# Oxygen vacancies in crystals that contain oxygen: calculated gap between filled and empty levels, outward shift of the neighbours and maximum shift of a host atom

We calculated gap between filled and empty levels, outward shift of the neighbours and maximum shift of a host atom for 11 oxygen vacancies in crystals that contain oxygen. The method was PBE, and the program was VASP.

| crystal | crystal structure | defect | gap between filled and empty levels (eV) | mean outward shift of neighbours (Å) | max. shift of a host atom (Å) |
|---|---|---|---|---|---|
| SiO2 | Pbcn | O vacancy, cell of 23 atoms | 2.922 | -0.042 | 0.1 |
| Hf2TiVO8 | P2/m | O vacancy (next to 1 Hf and 2 V), cell of 23 atoms | 0.000 | 0.253 | 0.3 |
| HfSi2SnO8 | I-4m2 | O vacancy (2-fold site), cell of 35 atoms | 0.925 | -0.235 | 0.2 |
| AlInCdO4 | R3m | O vacancy (site 1 of 4), cell of 27 atoms | 1.339 | -0.089 | 0.4 |
| YNbO4 | P2_1 | O vacancy (site 1 of 4), cell of 23 atoms | 0.176 | 0.164 | 0.4 |
| ZrTi3O8 | Pm | O vacancy (site 7 of 8), cell of 23 atoms | 0.468 | -0.037 | 0.2 |
| GeSnO4 | Pnc2 | O vacancy (next to 1 Ge and 2 Sn), cell of 23 atoms | 1.173 | -0.057 | 0.4 |
| KNbO3 | Amm2 | O vacancy (6-fold site), cell of 29 atoms | 0.000 | 0.344 | 0.4 |
| Mg2Zn3O5 | R3m | O vacancy (site 5 of 5), cell of 29 atoms | 0.915 | -0.060 | 0.3 |
| HfTiO4 | P2_1 | O vacancy (site 4 of 4), cell of 23 atoms | 0.043 | 0.097 | 0.2 |
| AlCo2O4 | Imma | O vacancy (next to 2 Al and 2 Co), cell of 27 atoms | 0.254 | -0.006 | 0.2 |

The 3 crystals that contain titanium have a mean gap between filled and empty levels of 0.170 eV. The others average 0.963 eV. As a tendency, a larger outward shift of the neighbours goes with a smaller gap between filled and empty levels. One exception involves the O vacancy in SiO2 and the O vacancy in HfSi2SnO8. Of the two, the O vacancy in SiO2 has the larger outward shift of the neighbours, -0.042 Å to -0.235 Å. Its gap between filled and empty levels, at 2.922 eV, is larger than the 0.925 eV of the O vacancy in HfSi2SnO8.